This table gives 10 crystals of space group P3m1 and their elastic constant C44, minimum optical phonon frequency, elastic constant C33 and formation energy. All values come from MACE-MPA-0 calculations run in MACE.

\begin{tabular}{lrrrr}
\hline
crystal & C44 (GPa) & min. optical phonon at Γ (cm⁻¹) & C33 (GPa) & formation energy (eV/atom) \\
\hline
CdCu3O4 & 11.0 & 33.68 & 143.46 & -0.66 \\
Hg3TeSeS & 12.1 & 21.31 & 69.04 & -0.16 \\
HfCdSb2 & 6.4 & 32.45 & 71.95 & -0.01 \\
LiInSe2 & 9.0 & 42.84 & 46.69 & -0.82 \\
AlWMoC & 92.0 & 100.14 & 336.37 & -0.06 \\
Mg2Mn4SeS5 & 15.1 & 33.71 & 61.89 & -0.81 \\
HfNb2CN2 & 171.2 & 81.80 & 439.81 & -1.09 \\
Co3Ir2Ru & 99.6 & 70.84 & 431.79 & 0.08 \\
Al3CuPt4 & 61.5 & 39.54 & 317.00 & -0.60 \\
La2YSc3O9 & 72.3 & 34.40 & 160.25 & -3.49 \\
\hline
\end{tabular}

Most crystals with a higher elastic constant C44 also show a higher elastic constant C33. Compare Mg2Mn4SeS5 and CdCu3O4. The elastic constant C44 is 15.1 GPa for Mg2Mn4SeS5 and 11.0 GPa for CdCu3O4. The elastic constant C33 is 61.89 GPa for Mg2Mn4SeS5 and 143.46 GPa for CdCu3O4. So Mg2Mn4SeS5 has the higher elastic constant C44 but the lower elastic constant C33. The 3 crystals that contain selenium have a mean elastic constant C44 of 12.1 GPa. The others have a mean of 73.4 GPa.